This table covers 11 crystals of space group P2_13. For each, it gives the volume per atom, Debye temperature, minimum optical phonon frequency and elastic constant C12. We calculated them with PET-OMAD-S in UPET 0.3.1.

| crystal | volume per atom (Å³) | elastic Debye temperature (K) | min. optical phonon at Γ (cm⁻¹) | C12 (GPa) |
|---|---|---|---|---|
| Na3PSe3 | 24.270 | 204.3 | 50.51 | 13.78 |
| PdAsSe | 18.758 | 272.5 | 74.83 | 73.86 |
| IrSbSe | 19.708 | 323.0 | 94.51 | 69.84 |
| HfSO | 14.885 | 353.9 | 100.93 | 106.85 |
| NiAsSe | 16.130 | 363.0 | 96.59 | 67.58 |
| ReSi | 13.476 | 377.2 | 100.68 | 204.20 |
| AlPd | 14.244 | 401.1 | 127.01 | 102.07 |
| NiAsS | 14.765 | 436.2 | 110.70 | 66.92 |
| CoSbS | 15.918 | 448.2 | 109.94 | 57.84 |
| RuSi | 12.877 | 468.6 | 138.14 | 162.38 |
| CoSi | 10.537 | 632.5 | 186.37 | 148.87 |

In most cases, a larger volume per atom comes with a lower elastic constant C12. PdAsSe and NiAsS break the pattern. The volume per atom is 18.758 Å³ for PdAsSe and 14.765 Å³ for NiAsS. The elastic constant C12 is 73.86 GPa for PdAsSe and 66.92 GPa for NiAsS, so that of PdAsSe is higher. IrSbSe and CoSbS are another exception. IrSbSe has the larger volume per atom, with 19.708 Å³ against 15.918 Å³. Yet its elastic constant C12 is higher than that of CoSbS, with 69.84 GPa against 57.84 GPa.